The table lists volume per atom and density for 16 crystals of two elements, calculated with GFN1-xTB in tblite. The mean atomic mass in the table comes from the formula of each crystal rather than from the calculations.

| crystal | mean atomic mass (u) | volume per atom (Å³) | density (g/cm³) |
|---|---|---|---|
| Ag2I3 (R-3c) | 119.29 | 32.29 | 6.134 |
| Rh7Sn (Fm-3m) | 104.89 | 13.95 | 12.481 |
| GeSn (Pmna) | 95.67 | 28.28 | 5.618 |
| Ge7Sn3 (Cm) | 86.45 | 26.54 | 5.410 |
| Ge13Sn3 (Cm) | 81.27 | 25.57 | 5.277 |
| AgCl (CsCl type) | 71.66 | 18.99 | 6.266 |
| CuCl (CsCl type) | 49.50 | 15.65 | 5.251 |
| BeSe (P4_2/mnm) | 43.99 | 17.87 | 4.088 |
| Si5Ge2 (Imma) | 40.81 | 22.53 | 3.008 |
| Si3Ge (Cmcm) | 39.22 | 22.49 | 2.896 |
| V2N (P-31m) | 38.63 | 10.36 | 6.193 |
| Ga2O3 (Ia-3) | 37.49 | 10.81 | 5.760 |
| Si13Ge3 (Cm) | 36.44 | 22.37 | 2.705 |
| Ti8C5 (R-3m) | 34.08 | 11.84 | 4.780 |
| VC (rock salt) | 31.48 | 8.76 | 5.967 |
| GeC7 (P-6m2) | 19.59 | 11.43 | 2.846 |

Crystals with a higher mean atomic mass tend to have a larger volume per atom as well, though not in every case. A departure from this pattern is seen for Rh7Sn and Si5Ge2. Their mean atomic masses are 104.89 u and 40.81 u, so Rh7Sn has the higher mean atomic mass, but the volumes per atom are 13.95 Å³ and 22.53 Å³, so the volume per atom of Rh7Sn is smaller. Although the mean atomic mass of Si3Ge (39.22 u) is close to that of V2N (38.63 u), the two differ noticeably in volume per atom, with 22.49 Å³ against 10.36 Å³.